For 10 crystals that contain selenium, the densities were calculated with PET-MAD-S 1.6 using UPET, and the results are given below. Unlike the other columns, the mean atomic mass comes directly from the formula, not from the calculations.

| crystal | structure | mean atomic mass (u) | density (g/cm³) |
|---|---|---|---|
| Mg3SnTe2Se2 | Pmmm | 76 | 5.0 |
| Cu2HgSiSe4 | I-4 | 84 | 6.1 |
| Pb8Te4SeS3 | I4/mmm | 146 | 7.7 |
| Zn3CdHgSe5 | Imm2 | 90 | 6.0 |
| Ba3WSe6 | Fm-3m | 107 | 5.4 |
| TlAgSe | Pnma | 130 | 8.7 |
| Al3InSe4 | Pm-3m | 64 | 5.0 |
| OsSe2 | Pa-3 | 116 | 10.7 |
| Ta2GeSe | Imm2 | 128 | 12.2 |
| HgSe | zinc blende | 140 | 7.8 |

Almost the same mean atomic mass (130 u for TlAgSe, 128 u for Ta2GeSe) goes with a clearly different density (8.7 g/cm³ against 12.2 g/cm³). Where the mean atomic mass is higher, the density is usually higher too. The tendency does not hold for Pb8Te4SeS3 and OsSe2. With 146 u against 116 u, Pb8Te4SeS3 leads in mean atomic mass, while its density of 7.7 g/cm³ is lower than the 10.7 g/cm³ of OsSe2. The atoms of Pb8Te4SeS3 take up more room than those of OsSe2, with 31.5 Å³ against 17.9 Å³ per atom. That is why it is less dense despite its heavier atoms, since density is mean atomic mass over volume per atom. Ba3WSe6 and Cu2HgSiSe4 also break the tendency: Ba3WSe6 has the higher mean atomic mass, 107 u compared with 84 u, while its density of 5.4 g/cm³ is lower than the 6.1 g/cm³ of Cu2HgSiSe4. Although Ba3WSe6 has heavier atoms than Cu2HgSiSe4, its density is lower. Its volume per atom of 32.8 Å³, compared with 22.7 Å³ for Cu2HgSiSe4, accounts for this, as density equals mean atomic mass over volume per atom.